### Table of maximum atomic spin moment and maximum gap near the Fermi level for point defects in crystals that contain oxygen

The maximum atomic spin moment and maximum gap near the Fermi level shown here for 10 point defects in crystals that contain oxygen come from PBE calculations run in GPAW 26.7.0 with local orbitals. The crystal structures were relaxed with PBEsol before these calculations.

| crystal | crystal structure | defect | max. spin moment of an atom (μB) | max. gap near the Fermi level (eV) |
|---|---|---|---|---|
| ZrHfSi2O8 | I-4 | Si vacancy (site 2 of 2), cell of 23 atoms | 0.43 | 3.6 |
| TiSiN2O | Cc | 25% Cl | 0.39 | 2.1 |
| TiO2 | I4_1/amd | Ti vacancy, +2.4% biaxial strain in the (001) plane, cell of 23 atoms | 0.37 | 1.9 |
| ScGaO3 | C2/m | 16.7% N | 0.29 | 2.0 |
| TiSiGe2N4O2 | P1 | 8.33% C | 0.24 | 1.4 |
| MgZn2O3 | Cmc2_1 | 16.7% N | 0.21 | 1.3 |
| SiGe2SnO8 | C2 | Al-doped, cell of 24 atoms | 0.16 | 2.9 |
| InGaZnO4 | R3m | Cd-doped, cell of 28 atoms | 0.14 | 1.0 |
| BAsO4 | I-4 | Ge-doped, cell of 30 atoms | 0.10 | 4.4 |
| AlGa3O6 | Cm | 11.1% Zn | 0.09 | 2.7 |

Ge-doped BAsO4 comes out on top for maximum gap near the Fermi level with 4.4 eV, while Cd-doped InGaZnO4 sits at the bottom with 1.0 eV. There is no clear connection between the maximum gap near the Fermi level and the maximum atomic spin moment for these crystals.